**Formation energy, maximum atomic spin moment and lattice parameter a of crystals of space group P4_2nm that contain fluorine**

The table holds 14 crystals of space group P4_2nm that contain fluorine. It lists their formation energy, maximum atomic spin moment and lattice parameter a. VASP 6.6.1 was used to compute these with PBE+U. Unlike the other values, the mean atomic mass is not computed. It comes from the formula alone.

```
crystal   formation energy (eV/atom)  max. spin moment of an atom (μB)  a (Å)  mean atomic mass (u)
CoAgRhF6                       -1.85                               2.8   5.01                 42.63
FeCuPdF6                       -1.93                               4.3   4.93                 37.76
FeNiAgF6                       -2.20                               4.4   5.01                 37.38
VNiAuF6                        -2.23                               1.9   5.03                 46.73
MnCuF6                         -2.23                               3.2   4.77                 29.06
MnNiAgF6                       -2.25                               4.3   4.92                 37.28
NaNiRhF6                       -2.30                               1.8   4.86                 33.18
ZnFeCuF6                       -2.33                               3.9   4.72                 33.20
LiNiRhF6                       -2.35                               1.8   4.71                 31.39
NaMnPdF6                       -2.39                               4.6   4.93                 33.15
NaCoNiF6                       -2.44                               3.2   4.82                 28.29
ZnCrAgF6                       -2.46                               2.9   5.03                 37.69
MnCoNiF6                       -2.56                               4.7   4.81                 31.84
LiVNiF6                        -2.95                               1.9   4.70                 25.62
```

Crystals with a larger lattice parameter a mostly have a higher mean atomic mass as well. This is a tendency, not a strict rule. Compare NaCoNiF6 with ZnFeCuF6. The lattice parameter a is larger for NaCoNiF6, at 4.82 Å against 4.72 Å. The mean atomic mass of NaCoNiF6, 28.29 u, is nevertheless lower than that of ZnFeCuF6, 33.20 u.

Compare also FeNiAgF6 with FeCuPdF6. The lattice parameter a is larger for FeNiAgF6, at 5.01 Å against 4.93 Å. The mean atomic mass does not follow. For FeNiAgF6 it is 37.38 u, and for FeCuPdF6 it is 37.76 u, so it is lower for FeNiAgF6. The 4 crystals that contain silver have a mean lattice parameter a of 4.99 Å. The remaining crystals average 4.83 Å.